Each of the 10 mercury-doped crystals in the table was calculated with PBE in VASP, and the rows give the resulting change in volume per atom and distance to the site's neighbours.

```
crystal     crystal structure                                                               defect  change in volume (%)  mean distance to neighbours (Å)
Sc3AlGa2N6               P3m1                                           Hg-doped, cell of 36 atoms                   2.2                             2.32
VAlO4                   I-4m2                                           Hg-doped, cell of 30 atoms                  10.7                             2.37
AlP               zinc blende                                           Hg-doped, cell of 32 atoms                   1.3                             2.54
Al3GaP4                 P-43m                                           Hg-doped, cell of 32 atoms                   1.2                             2.54
AlGaIn2P4                 R3m                                           Hg-doped, cell of 32 atoms                   1.3                             2.56
AlGa5As2P4               P3m1                                           Hg-doped, cell of 36 atoms                   1.0                             2.56
Li3As                  P6/mmm                                           Hg-doped, cell of 32 atoms                  -0.1                             2.73
GaSb                      R3m  Hg-doped, −1.5% biaxial strain in the (111) plane, cell of 32 atoms                   0.5                             2.76
AlGa2InSb4                 Pm                                           Hg-doped, cell of 32 atoms                  -1.0                             2.80
Ag                        fcc                                           Hg-doped, cell of 27 atoms                   1.0                             2.97
```

Crystals with a larger change in volume per atom tend to have a smaller distance to the site's neighbours. The tendency does not hold for Hg-doped Ag compared with Hg-doped Li3As. With 1.0 % its change in volume per atom is larger than the -0.1 % of Hg-doped Li3As, while its distance to the site's neighbours of 2.97 Å is larger than 2.73 Å. The largest change in volume per atom in this set belongs to Hg-doped VAlO4 (10.7 %) and the smallest to Hg-doped AlGa2InSb4 (-1.0 %).